# Table of lattice parameter a and lattice parameter b for crystals of space group Fmm2 that contain fluorine

Calculations with PET-MAD-S 1.6 in UPET 0.3.1 supply the lattice parameter a and lattice parameter b of the 7 crystals of space group Fmm2 that contain fluorine shown below.

| crystal | a (Å) | b (Å) |
|---|---|---|
| Cs2PtBr3F3 | 9.332 | 10.826 |
| Cs2PtI3F3 | 9.292 | 11.279 |
| Cs2PtCl3F3 | 9.147 | 10.488 |
| Cs2PtH3F3 | 8.542 | 9.269 |
| LuYCl3F3 | 8.487 | 10.486 |
| Cd3Br3ClF2 | 8.445 | 10.975 |
| Cd3BrCl3F2 | 8.429 | 11.086 |

Of the crystals in the table, Cs2PtBr3F3 has the largest lattice parameter a, at 9.332 Å, and Cd3BrCl3F2 the smallest, at 8.429 Å. For the crystals listed, knowledge of the lattice parameter b gives little indication of the lattice parameter a. The series Cs2PtCl3F3 9.147 Å, Cs2PtBr3F3 9.332 Å, Cs2PtI3F3 9.292 Å differs in one element only, taken successively down a group, but the lattice parameter a does not change monotonically. Taking separately the 4 crystals that contain caesium, one obtains a mean lattice parameter a of 9.078 Å. The remaining crystals give 8.454 Å. The present calculations say nothing about whether each of these crystals can be made, and a number of them remain hypothetical.